For 8 crystals of two elements, the degree of spin polarisation near the Fermi level, density of states near the Fermi level and maximum atomic spin moment were calculated with PBE using VASP, and the results are collected in the table below. The geometries used here are not relaxed with the same method as the properties. They come from an earlier relaxation with PBEsol.

| crystal | degree of spin polarisation (%) | DOS within 0.2 eV of the Fermi level (states/eV per atom) | max. spin moment of an atom (μB) |
|---|---|---|---|
| LaNi5 (P6/mmm) | 29.3 | 1.0 | 0.3 |
| Co2N3 (P-3m1) | 22.7 | 0.8 | 0.4 |
| ZrMn2 (cubic Laves) | 37.0 | 1.1 | 0.8 |
| FeGe (P2_13) | 70.7 | 0.8 | 1.1 |
| ZrFe2 (cubic Laves) | 18.1 | 0.8 | 1.8 |
| Fe3Si (Pm-3n) | 4.5 | 0.8 | 2.1 |
| Fe4Ni (C2/m) | 24.1 | 1.1 | 2.5 |
| Fe4Pt (I4/mmm) | 48.9 | 1.0 | 2.7 |

Of the crystals listed, Fe4Pt has the largest maximum atomic spin moment, at 2.7 μB, and LaNi5 the smallest maximum atomic spin moment, at 0.3 μB. No clear relationship between the density of states near the Fermi level and the maximum atomic spin moment emerges from this table. If the table is divided according to whether the crystals contain iron, the 5 that do have a mean maximum atomic spin moment of 2.0 μB and the rest 0.5 μB.